Calculated minimum direct gaps for crystals that contain sulfur

Below you'll find minimum direct gaps of 16 crystals that contain sulfur, as calculated with AM05 in VASP. The crystal structures had been relaxed with PBEsol before these calculations. The column for mean atomic mass doesn't depend on the calculations at all, only on the formula.

| crystal | structure | minimum direct gap (eV) | mean atomic mass (u) |
|---|---|---|---|
| SrSO3 | P2_1/m | 4.4 | 33.5 |
| SnSO4 | Pnma | 4.1 | 35.8 |
| Cr2S3 | R-3 | 0.2 | 40.0 |
| CsSO2F | Pnma | 4.6 | 43.2 |
| ZrS2 | Pa-3 | 0.4 | 51.8 |
| ZrS2 | P4_2/nmc | 0.8 | 51.8 |
| ZrS2 | I4_1/amd | 0.6 | 51.8 |
| ScAgS2 | R3m | 1.8 | 54.2 |
| SrHfS3 | P4mm | 1.2 | 72.5 |
| Al2Cu2Te3S | C2 | 1.1 | 74.5 |
| Ge2TeS | Cm | 0.4 | 76.2 |
| Cd2SeS | R3m | 0.7 | 84.0 |
| Ga2Cu2Te3S | C2 | 0.5 | 85.2 |
| CdPbS2 | Cm | 1.5 | 95.9 |
| BaPb2S3 | P-3m1 | 1.2 | 108.0 |
| Pb4TeS3 | Cm | 1.1 | 131.6 |

There's no obvious connection between minimum direct gap and mean atomic mass in these numbers.